Computed formation energy, mean nearest-neighbour distance and density for crystals of two elements

The following table holds formation energy, mean nearest-neighbour distance and density of 12 crystals of two elements, as computed with SevenNet-0 in SevenNet 0.13.0. Unlike the other columns, the mean atomic mass is read off the formula rather than computed.

| crystal | structure | formation energy (eV/atom) | mean atomic mass (u) | mean nearest-neighbour distance (Å) | density (g/cm³) |
|---|---|---|---|---|---|
| SiO2 | fluorite | -1.62 | 20.03 | 1.98 | 4.157 |
| SiO2 | C2 | -2.81 | 20.03 | 1.63 | 1.900 |
| GeO2 | Pna2_1 | -1.66 | 34.88 | 1.76 | 3.554 |
| SrAl4 | I4/mmm | -0.24 | 39.11 | 2.81 | 2.906 |
| NbS2 | rutile | -0.81 | 52.34 | 2.44 | 4.148 |
| CrNi3 | P-6m2 | 0.01 | 57.02 | 2.49 | 8.623 |
| CoCu | Cmmm | 0.17 | 61.24 | 2.44 | 8.853 |
| VGe3 | Pm-3n | 0.11 | 67.21 | 2.62 | 6.774 |
| Nb2Ni | I4/mcm | -0.20 | 81.50 | 2.59 | 8.517 |
| In2Co | I4/mcm | -0.01 | 96.19 | 2.71 | 8.355 |
| HfRu5 | F-43m | -0.02 | 113.97 | 2.68 | 12.311 |
| Mo3Sb7 | Im-3m | -0.08 | 114.02 | 2.82 | 8.433 |

Mo3Sb7 has the largest mean nearest-neighbour distance in the table, at 2.82 Å, and SiO2 (C2) the smallest, at 1.63 Å. The table shows the mean nearest-neighbour distance mostly following the mean atomic mass: higher mean atomic mass, larger mean nearest-neighbour distance. Nb2Ni and SrAl4 do not fit the tendency. With the higher mean atomic mass (81.50 u against 39.11 u), Nb2Ni still has the smaller mean nearest-neighbour distance (2.59 Å against 2.81 Å).